# Table of density, mean nearest-neighbour distance and minimum direct gap: crystals that contain oxygen

This table holds calculated density, mean nearest-neighbour distance and minimum direct gap for 13 crystals that contain oxygen. The calculations were done in VASP 6.6.1 at the r2SCAN level. Unlike the other columns, the mean atomic mass is taken from the formula, not from the calculations.

| crystal | structure | density (g/cm³) | mean nearest-neighbour distance (Å) | minimum direct gap (eV) | mean atomic mass (u) |
|---|---|---|---|---|---|
| RbKAl2Ge2O8 | P3 | 3.387 | 1.93 | 4.556 | 32.3 |
| KGaO2 | R-3m | 4.817 | 2.19 | 4.139 | 35.2 |
| Sr3Zr2SnO9 | P4/mmm | 5.588 | 2.22 | 4.036 | 47.2 |
| Ba2ZnGe2O7 | P-42_1m | 5.079 | 1.92 | 3.905 | 49.8 |
| Li2LaAlO4 | C2/m | 4.006 | 1.90 | 3.671 | 30.5 |
| K2WSnO6 | Fm-3m | 6.228 | 2.12 | 3.385 | 47.7 |
| BaO2 | Pa-3 | 4.925 | 1.90 | 3.022 | 56.4 |
| CaTiAl2O6 | R32 | 4.104 | 1.89 | 2.492 | 23.8 |
| Ba3Sr5Ti8O24 | P4/mmm | 5.466 | 2.13 | 2.228 | 40.4 |
| ZrTi2Pb3O9 | P4/mmm | 8.173 | 2.13 | 1.968 | 63.5 |
| KGe2BiO6 | I-42m | 7.420 | 2.03 | 1.619 | 48.9 |
| In2CoAg3O6 | C2/m | 7.327 | 2.01 | 1.373 | 59.0 |
| Y2Ti2S2O5 | I4/mmm | 4.240 | 2.15 | 1.180 | 38.0 |

Of the crystals in the table, ZrTi2Pb3O9 has the highest density (8.173 g/cm³) and RbKAl2Ge2O8 the lowest (3.387 g/cm³). There is a tendency for the density to be higher when the mean atomic mass is higher. The tendency does not hold for BaO2 and Sr3Zr2SnO9. With 56.4 u against 47.2 u, BaO2 has the higher mean atomic mass, but with 4.925 g/cm³ against 5.588 g/cm³, its density is lower. Although the atoms of BaO2 are heavier than those of Sr3Zr2SnO9, BaO2 is the less dense crystal. This is explained by the space its atoms occupy: the volume per atom is 19.030 Å³ for BaO2 and 14.026 Å³ for Sr3Zr2SnO9. Since density is mean atomic mass over volume per atom, the larger volume outweighs the heavier atoms. Although Ba2ZnGe2O7 and KGe2BiO6 agree closely in mean atomic mass (49.8 u, 48.9 u), they differ clearly in density (5.079 g/cm³, 7.420 g/cm³).